The table below lists the calculated elastic constant C33, bulk modulus and transverse speed of sound of 17 crystals of two elements. All values were obtained with PET-OMat-S in UPET.

```
crystal  structure  C33 (GPa)  bulk modulus (GPa)  transverse speed of sound (km/s)
MoN      NiAs type     522.61               323.8                               3.8
CoNi2    CdI2 type     379.37               194.4                               3.3
Co3B         P-3m1     339.40               195.7                               2.8
TaNi        P4/nmm     322.45               203.8                               2.3
Co3Pd        P-6m2     318.60               178.8                               2.9
Ti3W5          R32     288.24               214.6                               2.2
TiW2        I4/mmm     281.60               205.6                               2.0
Ni2Cu7       P-31m     278.91               157.4                               2.6
CoNi        P4/mmm     276.81               193.0                               3.2
HfSe     NiAs type     256.10               131.6                               2.9
CuIr        P4/mmm     228.17               217.0                               2.0
LuCu5       P6/mmm     197.19               114.8                               2.2
Al2Fe       I4/mmm     195.20               140.5                               4.5
Cu7Ir       P4/mmm     188.43               161.1                               2.2
HfAl3       I4/mmm     175.21               103.9                               3.3
CdS      rock salt     108.37                66.0                               2.4
In2S3         R-3c     101.15                69.9                               2.2
```

When the crystals are compared pairwise, the one with the higher elastic constant C33 mostly has the higher bulk modulus too. Against this trend, Co3Pd has a higher elastic constant C33 than CuIr (318.60 GPa versus 228.17 GPa), and still the bulk modulus of Co3Pd is lower: 178.8 GPa against 217.0 GPa. At the upper end of the bulk modulus column stands MoN with 323.8 GPa. At the lower end stands CdS with 66.0 GPa.